### Crystals of space group Pm and their effective hole mass and minimum direct gap

For 6 crystals of space group Pm we calculated the effective hole mass and minimum direct gap with PBE+D3 in SIESTA, and the table collects those values. Before these calculations, the crystal structures had already been relaxed with PBE. The mean atomic mass is set by the formula alone, and the calculations don't enter into it.

```
crystal     hole mass (mₑ)  minimum direct gap (eV)  mean atomic mass (u)
Si5GeN8               1.06                     4.14                 23.22
ZnAl6SiN8             1.25                     3.90                 22.96
Si4GeSnN8             1.39                     2.94                 29.70
MgZn2CdTe4            0.24                     1.28                 97.23
Al10SbAsP8            0.32                     0.41                 35.71
Ga10SbAsP8            0.19                     0.40                 57.09
```

The minimum direct gap spans from 0.40 eV for Ga10SbAsP8 up to 4.14 eV for Si5GeN8. A crystal with a larger minimum direct gap here usually has a lower mean atomic mass, though it isn't a strict rule. Against the trend, Si5GeN8 has a larger minimum direct gap than ZnAl6SiN8, 4.14 eV against 3.90 eV, and a mean atomic mass that is higher, 23.22 u against 22.96 u. The 3 crystals that contain silicon have a mean minimum direct gap of 3.66 eV, and the rest have one of 0.70 eV.